The table lists the effective electron mass, mean nearest-neighbour distance and formation energy of 9 crystals that contain nitrogen, calculated with LDA in the unnamed code. The mean atomic mass in the table was not a calculated result but followed from the formula.

```json
[
  {"crystal": "Li2SN2O5", "structure": "C2", "electron mass (mₑ)": 1.582, "mean atomic mass (u)": 15.39, "mean nearest-neighbour distance (Å)": 1.437, "formation energy (eV/atom)": -1.074},
  {"crystal": "BN", "structure": "wurtzite", "electron mass (mₑ)": 0.407, "mean atomic mass (u)": 12.41, "mean nearest-neighbour distance (Å)": 1.548, "formation energy (eV/atom)": -1.541},
  {"crystal": "B4PN3", "structure": "Cm", "electron mass (mₑ)": 0.426, "mean atomic mass (u)": 14.53, "mean nearest-neighbour distance (Å)": 1.614, "formation energy (eV/atom)": -0.785},
  {"crystal": "Si3N4", "structure": "P31c", "electron mass (mₑ)": 0.697, "mean atomic mass (u)": 20.04, "mean nearest-neighbour distance (Å)": 1.720, "formation energy (eV/atom)": -1.441},
  {"crystal": "InAlN2", "structure": "P-3m1", "electron mass (mₑ)": 0.208, "mean atomic mass (u)": 42.45, "mean nearest-neighbour distance (Å)": 1.998, "formation energy (eV/atom)": -0.665},
  {"crystal": "Y2ScAl3N6", "structure": "C2/m", "electron mass (mₑ)": 0.322, "mean atomic mass (u)": 32.31, "mean nearest-neighbour distance (Å)": 2.115, "formation energy (eV/atom)": -1.663},
  {"crystal": "YAl2N3", "structure": "P-3m1", "electron mass (mₑ)": 0.343, "mean atomic mass (u)": 30.82, "mean nearest-neighbour distance (Å)": 2.120, "formation energy (eV/atom)": -1.502},
  {"crystal": "Sc6GaInN8", "structure": "Immm", "electron mass (mₑ)": 0.229, "mean atomic mass (u)": 35.40, "mean nearest-neighbour distance (Å)": 2.187, "formation energy (eV/atom)": -1.710},
  {"crystal": "Lu3GaInN5", "structure": "R3m", "electron mass (mₑ)": 0.381, "mean atomic mass (u)": 77.95, "mean nearest-neighbour distance (Å)": 2.270, "formation energy (eV/atom)": -1.300}
]
```

The mean nearest-neighbour distance was largest for Lu3GaInN5, with 2.270 Å, and smallest for Li2SN2O5, with 1.437 Å. A higher mean atomic mass tended to go with a larger mean nearest-neighbour distance. Against this, InAlN2 had a higher mean atomic mass than YAl2N3 (42.45 u and 30.82 u), while its mean nearest-neighbour distance was smaller (1.998 Å and 2.120 Å).